### Results for crystals of space group R-3: minimum direct gaps

The values of minimum direct gaps shown here for 13 crystals of space group R-3 were obtained from calculations with PBE, run in GPAW. The calculations start from structures that had previously been relaxed with PBEsol. The mean atomic mass depends only on the formula of a crystal and is therefore not part of the calculated results.

| crystal | minimum direct gap (eV) | mean atomic mass (u) |
|---|---|---|
| NaTaO3 | 4.8 | 50.4 |
| ScGaO3 | 4.5 | 32.5 |
| NaNbO3 | 4.1 | 32.8 |
| SnPbB2O6 | 3.9 | 44.4 |
| Al3InO6 | 3.8 | 29.2 |
| MgTiO3 | 3.7 | 24.0 |
| CaSnO3 | 3.5 | 41.4 |
| Li2NbSbO6 | 3.4 | 32.5 |
| TaHO3 | 3.1 | 46.0 |
| Ga2O3 | 3.0 | 37.5 |
| MgTiBi2O6 | 2.5 | 58.6 |
| LiAuF6 | 2.0 | 39.7 |
| CuSbC2O6 | 0.9 | 30.5 |

Of all the entries, NaTaO3 reaches the largest minimum direct gap and CuSbC2O6 the smallest, with 4.8 eV and 0.9 eV respectively. No clear connection between minimum direct gap and mean atomic mass can be seen among these crystals. Calculations of this kind do not show whether all of these crystals can be made, and some of them exist only on paper.